The table below holds calculated values of maximum shift of a host atom and defect formation energy for 9 point defects in crystals that contain germanium. All of them come from PET-OMat-S runs in UPET.

```json
[
  {"crystal": "SiGe3Sn2", "crystal structure": "P3m1", "defect": "Ge-on-Si antisite, cell of 24 atoms", "max. shift of a host atom (Å)": 0.053, "defect formation energy (eV)": -0.208},
  {"crystal": "Si3Ge4Sn", "crystal structure": "Pm", "defect": "Ge-on-Si antisite (next to 1 Ge and 3 Si), cell of 32 atoms", "max. shift of a host atom (Å)": 0.048, "defect formation energy (eV)": -0.096},
  {"crystal": "GeSb4Te4", "crystal structure": "P-3m1", "defect": "Sb-on-Ge antisite, cell of 36 atoms", "max. shift of a host atom (Å)": 0.107, "defect formation energy (eV)": 0.307},
  {"crystal": "PdPtGe", "crystal structure": "Pm", "defect": "Pt-on-Pd antisite (site 1 of 3), cell of 27 atoms", "max. shift of a host atom (Å)": 0.096, "defect formation energy (eV)": 0.350},
  {"crystal": "Si5Ge6Sn", "crystal structure": "P3m1", "defect": "Sn-on-Ge antisite (site 6 of 6), cell of 36 atoms", "max. shift of a host atom (Å)": 0.137, "defect formation energy (eV)": 0.363},
  {"crystal": "CaBe2Ge2", "crystal structure": "P4/nmm", "defect": "Be-on-Ge antisite (4-fold site), cell of 30 atoms", "max. shift of a host atom (Å)": 0.204, "defect formation energy (eV)": 0.450},
  {"crystal": "Si4Ge5Sn3", "crystal structure": "P3m1", "defect": "Ge vacancy (site 5 of 5), cell of 35 atoms", "max. shift of a host atom (Å)": 0.497, "defect formation energy (eV)": 0.768},
  {"crystal": "V6HgGe", "crystal structure": "Pm-3", "defect": "Hg-on-Ge antisite, cell of 32 atoms", "max. shift of a host atom (Å)": 0.109, "defect formation energy (eV)": 2.128},
  {"crystal": "NiPtSiGe", "crystal structure": "P2_1/m", "defect": "Ge-on-Pt antisite, cell of 32 atoms", "max. shift of a host atom (Å)": 0.261, "defect formation energy (eV)": 2.289}
]
```

The Ge-on-Si antisite in Si3Ge4Sn shows the smallest maximum shift of a host atom, 0.048 Å, and the Ge vacancy in Si4Ge5Sn3 the largest, 0.497 Å. Crystals with a larger maximum shift of a host atom mostly have a higher defect formation energy as well. Compare the Be-on-Ge antisite in CaBe2Ge2 with the Hg-on-Ge antisite in V6HgGe: the Be-on-Ge antisite in CaBe2Ge2 has the larger maximum shift of a host atom (0.204 Å versus 0.109 Å) but the lower defect formation energy (0.450 eV versus 2.128 eV). The Sb-on-Ge antisite in GeSb4Te4 and the Hg-on-Ge antisite in V6HgGe match closely in maximum shift of a host atom, 0.107 Å against 0.109 Å, but not in defect formation energy, 0.307 eV against 2.128 eV.